Calculated net spin moment per atom and surface energy of films with (10-10) faces

Ran 11 films with (10-10) faces in VASP 6.6.1 with PBE. The table lists the resulting net spin moment per atom and surface energy.

| crystal | crystal structure | film | net moment per atom (μB) | surface energy (J/m²) |
|---|---|---|---|---|
| CrTe(10-10) | NiAs type | 7.1 Å | 2.0 | 0.39 |
| Co(10-10) | P6_3/mmc | 4.3 Å | 1.7 | 2.24 |
| CoRh(10-10) | R-3m | 5.3 Å | 1.3 | 2.19 |
| CoF3(10-10) | R-3c | 5.9 Å | 1.0 | 0.27 |
| RbMnBr3(10-10) | P6_3/mmc | 13.2 Å | 1.0 | 0.07 |
| CrGeTe2(10-10) | P-3m1 | 7.2 Å | 1.0 | 0.20 |
| Ni2Pd(10-10) | CdI2 type | 4.6 Å | 0.6 | 1.80 |
| NiPt(10-10) | R-3m | 3.9 Å | 0.6 | 1.87 |
| TiFeS2(10-10) | P-3m1 | 5.8 Å | 0.5 | 0.57 |
| AlCo(10-10) | R-3m | 4.7 Å | 0.4 | 1.52 |
| Ti2CrN3(10-10) | P-3m1 | 10.4 Å | 0.3 | 2.47 |

In this table, surface energy does not track net spin moment per atom in any visible way. Net spin moment per atom runs from 0.3 μB for Ti2CrN3(10-10) up to 2.0 μB for CrTe(10-10).